## Crystals of space group P1: computed Debye temperature, longitudinal speed of sound, Young's modulus and volume per atom

Calculations with MACE-MPA-0, carried out in MACE 0.3.16, give the Debye temperature, longitudinal speed of sound, Young's modulus and volume per atom of the 9 crystals of space group P1 listed below.

\begin{tabular}{lrrrr}
\hline
crystal & elastic Debye temperature (K) & longitudinal speed of sound (km/s) & Young's modulus (GPa) & volume per atom (Å³) \\
\hline
Y4Sc2AlInN8 & 585.21 & 7.1 & 238 & 13.3 \\
ScAl6Ga4InN12 & 658.73 & 8.0 & 234 & 11.7 \\
Ru3OsGeSn3 & 331.16 & 4.7 & 192 & 16.7 \\
ScTiInSiO7 & 509.05 & 7.0 & 138 & 13.0 \\
ScAlGa2In4O12 & 312.72 & 4.4 & 72 & 12.6 \\
PdPt3Te7Se & 188.27 & 3.3 & 67 & 24.5 \\
Na7LiB4O10 & 405.68 & 5.4 & 48 & 11.7 \\
Na3AgGe2S6 & 222.44 & 4.0 & 29 & 25.0 \\
Na10In2Se3S5 & 215.20 & 3.6 & 26 & 25.4 \\
\hline
\end{tabular}

Where the Debye temperature is higher, the volume per atom is mostly smaller. Compared with ScAlGa2In4O12, Y4Sc2AlInN8 has the higher Debye temperature (585.21 K against 312.72 K). Even so, its volume per atom is larger: 13.3 Å³ against 12.6 Å³. The 4 crystals that contain scandium have a mean volume per atom of 12.7 Å³, the others one of 20.7 Å³.